This table gives the volume per atom, formation energy and minimum direct gap of 17 crystals that contain tin as calculated with rev-vdW-DF2 in VASP.

\begin{tabular}{lrrr}
\hline
crystal & volume per atom (Å³) & formation energy (eV/atom) & minimum direct gap (eV) \\
\hline
PtSnS4 (P2/m) & 20.7 & -0.519 & 1.2 \\
HfSn2Se6 (P-3m1) & 25.9 & -0.671 & 0.8 \\
ZnSnTe2 (R3m) & 33.1 & -0.232 & 0.6 \\
GeSnS4 (P-3m1) & 21.4 & -0.396 & 1.0 \\
Zn2SnTeSe2 (P3m1) & 26.9 & -0.358 & 0.5 \\
Sn6SeO5 (Amm2) & 19.8 & -1.081 & 1.0 \\
ZnSn7O8 (Cm) & 17.1 & -1.298 & 0.6 \\
MgSnO2 (Imma) & 16.9 & -1.944 & 2.0 \\
GeSnF4 (P4/nmm) & 15.2 & -2.158 & 2.8 \\
Sn8TeS7 (Cm) & 25.9 & -0.535 & 1.0 \\
GeSn3O4 (P4mm) & 17.0 & -1.385 & 1.6 \\
CaSn2O3 (P4/nmm) & 16.9 & -1.883 & 1.6 \\
Mg2CdSnO4 (P4mm) & 14.3 & -1.784 & 1.0 \\
GeSnBi4Se8 (C2/m) & 27.9 & -0.377 & 0.2 \\
TaSn2SbO6 (Pmm2) & 15.9 & -1.811 & 1.2 \\
Sn3PbO4 (Cm) & 18.2 & -1.307 & 1.5 \\
SnTe (Cmc2\_1) & 32.0 & -0.279 & 0.7 \\
\hline
\end{tabular}

In most pairs of crystals, the one with the higher formation energy also has the larger volume per atom. The tendency does not hold for Mg2CdSnO4 compared with MgSnO2. With -1.784 eV/atom its formation energy is higher than the -1.944 eV/atom of MgSnO2, while its volume per atom of 14.3 Å³ is smaller than 16.9 Å³. Averaged over the 8 crystals that contain oxygen, the formation energy is -1.562 eV/atom, and over the remaining ones it is -0.614 eV/atom.

Whether each of these crystals can actually be made is not something these calculations answer. Some of them exist only on paper.